Results for crystals of space group P4mm, volume per atom and density

Below are the volume per atom and density for 8 crystals of space group P4mm, calculated with PBE as implemented in VASP. The mean atomic mass given in the table is derived from the formula alone.

```
crystal    volume per atom (Å³)  mean atomic mass (u)  density (g/cm³)
Al5Co2Ni3                  11.9                  42.9              6.0
Bi3H8                      18.2                  57.7              5.3
SnBrCl3                    38.2                  61.0              2.7
MgPtS3                     26.9                  63.1              3.9
TiPdSe4                    35.6                  78.4              3.7
ZrHf2Ge3                   22.8                 111.0              8.1
Tb4WO                      24.7                 139.3              9.4
TaW6Ge                     16.2                 169.6             17.4
```

Of all the entries, SnBrCl3 shows the largest volume per atom (38.2 Å³) and Al5Co2Ni3 the smallest (11.9 Å³). The density and the volume per atom broadly run against each other here: where the first is higher, the second is usually smaller.

One pair that goes against the trend is Tb4WO and Al5Co2Ni3. The density is 9.4 g/cm³ for Tb4WO and 6.0 g/cm³ for Al5Co2Ni3, while the volume per atom is 24.7 Å³ and 11.9 Å³, so the volume per atom of Tb4WO is larger despite its higher density. The higher density of Tb4WO is explained entirely by its heavier atoms. Its mean atomic mass is 139.3 u, against 42.9 u for Al5Co2Ni3, and since density is that mass divided by the volume per atom, this outweighs the larger volume per atom of Tb4WO.